# Table of band gaps for crystals that contain tellurium

The table lists 10 crystals that contain tellurium together with their band gaps, calculated with LDA in GPAW with local orbitals. Before these calculations, the structures were relaxed with r2SCAN+D3(BJ). The mean atomic mass given in the table is not a result of the calculations but follows directly from the chemical formula.

\begin{tabular}{lrr}
\hline
crystal & band gap (eV) & mean atomic mass (u) \\
\hline
TaMoTe2S2 (P-6m2) & 0.000 & 99.37 \\
W2Mo2Te5S3 (Pm) & 0.649 & 107.81 \\
Pt3MoTe2Se6 (Pmm2) & 0.000 & 117.52 \\
SnTeS (P6\_3mc) & 0.000 & 92.79 \\
MoTeS (P6\_3mc) & 0.429 & 85.20 \\
TaWTe2S2 (P-6m2) & 0.000 & 114.02 \\
TeI4 (I4\_1/amd) & 1.315 & 127.04 \\
Ga4TeSe3 (P2/m) & 0.523 & 80.43 \\
Ga4TeSe3 (P3m1) & 0.411 & 80.43 \\
WTe2 (Pmn2\_1) & 0.000 & 146.35 \\
\hline
\end{tabular}

For the crystals in the table, the mean atomic mass does not follow the band gap in any evident way.